# Calculated mean nearest-neighbour distance, minimum optical phonon frequency and formation energy of crystals that contain titanium

The table lists mean nearest-neighbour distance, minimum optical phonon frequency and formation energy for 13 crystals that contain titanium. All values were obtained from PET-OMAD-S calculations in UPET 0.3.1.

| crystal | structure | mean nearest-neighbour distance (Å) | min. optical phonon at Γ (cm⁻¹) | formation energy (eV/atom) |
|---|---|---|---|---|
| TiWSiC | R3m | 2.2358 | 139 | −0.465 |
| ScTi6Ta | P-6m2 | 2.8638 | 70 | 0.059 |
| Ti3VC2N2 | R-3m | 2.0894 | 166 | −1.379 |
| TiAlIrRu | F-43m | 2.6136 | 210 | −0.961 |
| Hf2Ti3VN6 | Cm | 2.0831 | 123 | −1.806 |
| TiAlAu | half-Heusler | 2.6177 | 227 | −0.454 |
| HfTi7N8 | P2/m | 2.1023 | 132 | −1.949 |
| Ti4W5 | P-3m1 | 2.6490 | 61 | 0.011 |
| Ti3P2S3 | P-62m | 2.4156 | −39 | −1.006 |
| Ti2WCN2 | P3m1 | 2.1095 | 120 | −1.166 |
| ZrTiSi2 | Pmmn | 2.6051 | −78 | −0.632 |
| ScTi6V | P-6m2 | 2.8307 | 101 | 0.107 |
| Ti7MoN8 | P2/m | 2.0921 | −174 | −1.757 |

Mean nearest-neighbour distances range from 2.0831 Å for Hf2Ti3VN6 to 2.8638 Å for ScTi6Ta. The data show a tendency for formation energy to be higher where mean nearest-neighbour distance is larger. Compared with TiWSiC, TiAlIrRu has a larger mean nearest-neighbour distance (2.6136 Å versus 2.2358 Å) and yet a lower formation energy (−0.961 eV/atom versus −0.465 eV/atom).

Where the table lists a negative phonon frequency, the frequency is imaginary. This result implies that the crystal is not stable in the structure considered. No conclusion on whether these crystals can be made follows from the calculations, and some have never been made.